Using VASP and r2SCAN, we calculated the distance to the site's neighbours, density of states near the Fermi level and change in volume per atom of 10 point defects in crystals that contain osmium, and the table that follows lists them for each crystal.

| crystal | crystal structure | defect | mean distance to neighbours (Å) | DOS within 0.4 eV of the Fermi level (states/eV per atom) | change in volume (%) |
|---|---|---|---|---|---|
| Al13Os4 | C2/m | 7.69% Ga | 2.7411 | 0.23 | 0.07 |
| OsB2 | Pmmn | 6.25% C | 1.8036 | 0.23 | −0.33 |
| ThOsSi3 | I4mm | 16.7% Ge | 2.6446 | 0.34 | 1.58 |
| ThOs2B2 | Fddd | 25% Ir | 2.1570 | 0.41 | −0.06 |
| Ba2LiOsO6 | Fm-3m | 4.17% S | 2.2647 | 0.51 | 3.39 |
| LiOsO3 | R-3c | Bi-doped, cell of 40 atoms | 2.1950 | 0.52 | 2.71 |
| CsOs2O6 | Fd-3m | Ba-doped, cell of 36 atoms | 2.9594 | 0.55 | −1.15 |
| ScOs2 | P6_3/mmc | Hf-doped, cell of 36 atoms | 3.0751 | 0.85 | −0.03 |
| YOs2 | P6_3/mmc | 25% Sc | 3.1271 | 0.86 | −1.83 |
| OsMo3 | Pm-3n | Co-doped, cell of 32 atoms | 2.7423 | 0.93 | −0.64 |

If you plot the density of states near the Fermi level against the distance to the site's neighbours, most points follow a rising trend, so a larger distance to the site's neighbours usually means a higher density of states near the Fermi level. You can see an exception in Al13Os4 with 7.69% Ga and Bi-doped LiOsO3: Al13Os4 with 7.69% Ga has the larger distance to the site's neighbours of the two, 2.7411 Å compared with 2.1950 Å, and still its density of states near the Fermi level (0.23 states/eV per atom) is lower than that of Bi-doped LiOsO3 (0.52 states/eV per atom). The distance to the site's neighbours is largest for YOs2 with 25% Sc, at 3.1271 Å, and smallest for OsB2 with 6.25% C, at 1.8036 Å. Al13Os4 with 7.69% Ga and Co-doped OsMo3 have nearly equal distances to the site's neighbours, 2.7411 Å and 2.7423 Å, yet quite different densities of states near the Fermi level, 0.23 states/eV per atom and 0.93 states/eV per atom.